This table collects the calculated distance to the site's neighbours and change in volume per atom of 18 point defects in crystals that contain sulfur. The unnamed code serves for all calculations, which use r2SCAN.

```json
[
  {"crystal": "ZnSiCS", "crystal structure": "R3m", "defect": "P-doped, cell of 28 atoms", "mean distance to neighbours (Å)": 2.1145, "change in volume (%)": 3.9},
  {"crystal": "Cu2ZnSnS4", "crystal structure": "I-4", "defect": "Ni-doped, cell of 40 atoms", "mean distance to neighbours (Å)": 2.2332, "change in volume (%)": -2.1},
  {"crystal": "Zn5Se2S3", "crystal structure": "I-4m2", "defect": "Al-doped, cell of 50 atoms", "mean distance to neighbours (Å)": 2.2921, "change in volume (%)": 1.0},
  {"crystal": "CuBS2", "crystal structure": "I-42d", "defect": "25% Zn", "mean distance to neighbours (Å)": 2.3101, "change in volume (%)": 1.3},
  {"crystal": "SnPbTeS", "crystal structure": "R3m", "defect": "Al-doped, cell of 28 atoms", "mean distance to neighbours (Å)": 2.3888, "change in volume (%)": -2.9},
  {"crystal": "CdS", "crystal structure": "zinc blende", "defect": "Cr-doped, cell of 32 atoms", "mean distance to neighbours (Å)": 2.4097, "change in volume (%)": -1.1},
  {"crystal": "Na3SbSeS3", "crystal structure": "R3m", "defect": "Sn-doped, cell of 32 atoms", "mean distance to neighbours (Å)": 2.4303, "change in volume (%)": -1.0},
  {"crystal": "InCdSbS", "crystal structure": "R3m", "defect": "Cu-doped, cell of 28 atoms", "mean distance to neighbours (Å)": 2.4667, "change in volume (%)": -3.1},
  {"crystal": "Cu2BiSbS4", "crystal structure": "Pmn2_1", "defect": "Mg-doped, cell of 32 atoms", "mean distance to neighbours (Å)": 2.5026, "change in volume (%)": -0.9},
  {"crystal": "AlAgS2", "crystal structure": "P3m1", "defect": "5.56% Ge", "mean distance to neighbours (Å)": 2.5075, "change in volume (%)": 0.5},
  {"crystal": "Li2S", "crystal structure": "antifluorite", "defect": "5% Cl", "mean distance to neighbours (Å)": 2.6272, "change in volume (%)": 0.4},
  {"crystal": "GeS2", "crystal structure": "Fdd2", "defect": "Br-doped, cell of 36 atoms", "mean distance to neighbours (Å)": 2.7596, "change in volume (%)": -4.3},
  {"crystal": "InAg2BiS4", "crystal structure": "Pmn2_1", "defect": "6.25% Cl", "mean distance to neighbours (Å)": 2.8615, "change in volume (%)": 0.1},
  {"crystal": "Cd3Se2S", "crystal structure": "Cm", "defect": "12.5% Br", "mean distance to neighbours (Å)": 2.8860, "change in volume (%)": 2.6},
  {"crystal": "YS2", "crystal structure": "C2/m", "defect": "La-doped, cell of 24 atoms", "mean distance to neighbours (Å)": 2.9130, "change in volume (%)": 2.0},
  {"crystal": "Zr2SN2", "crystal structure": "P6_3/mmc", "defect": "P-doped, cell of 40 atoms", "mean distance to neighbours (Å)": 2.9914, "change in volume (%)": 0.2},
  {"crystal": "SnPbSeS", "crystal structure": "R3m", "defect": "Ga-doped, cell of 28 atoms", "mean distance to neighbours (Å)": 2.9924, "change in volume (%)": -3.6},
  {"crystal": "Mg2Pb4Se3S3", "crystal structure": "Cm", "defect": "Sb-doped, cell of 24 atoms", "mean distance to neighbours (Å)": 3.0599, "change in volume (%)": 1.6}
]
```

The change in volume per atom and the distance to the site's neighbours show no clear relation in this table. The 3 crystals that contain zinc have a mean distance to the site's neighbours of 2.2133 Å, and the remaining ones a mean distance to the site's neighbours of 2.6738 Å. The largest distance to the site's neighbours belongs to Sb-doped Mg2Pb4Se3S3 (3.0599 Å) and the smallest distance to the site's neighbours to P-doped ZnSiCS (2.1145 Å).